This table contains 7 crystals that contain oxygen. Their maximum atomic spin moment and band gap were computed with LDA in CP2K. Before the present calculations, all structures had been relaxed using PBE. No calculation is involved in the mean atomic mass, which is given by the formula of each crystal.

| crystal | mean atomic mass (u) | max. spin moment of an atom (μB) | band gap (eV) |
|---|---|---|---|
| FeAsO3 (R3m) | 35.8 | 3.91 | 0.973 |
| FeHO2 (Pnma) | 22.2 | 3.84 | 0.498 |
| FeHO2 (C2/c) | 22.2 | 3.87 | 0.455 |
| CaMnO3 (Pnma) | 28.6 | 2.88 | 0.419 |
| V3O4 (Fd-3m) | 31.0 | 1.82 | 0.000 |
| FeO (P4_2/mmc) | 35.9 | 2.32 | 0.000 |
| TiFeBi2O6 (Amm2) | 61.8 | 3.68 | 0.000 |

Nearly equal maximum atomic spin moment (3.91 μB for FeAsO3, 3.87 μB for FeHO2 (C2/c)) does not imply similar band gap here, as the values of 0.973 eV and 0.455 eV show. Crystals with a larger maximum atomic spin moment tend to have a larger band gap as well. An exception is formed by FeHO2 (C2/c) and FeHO2 (Pnma): FeHO2 (C2/c) has the larger maximum atomic spin moment (3.87 μB against 3.84 μB), yet its band gap is smaller (0.455 eV against 0.498 eV).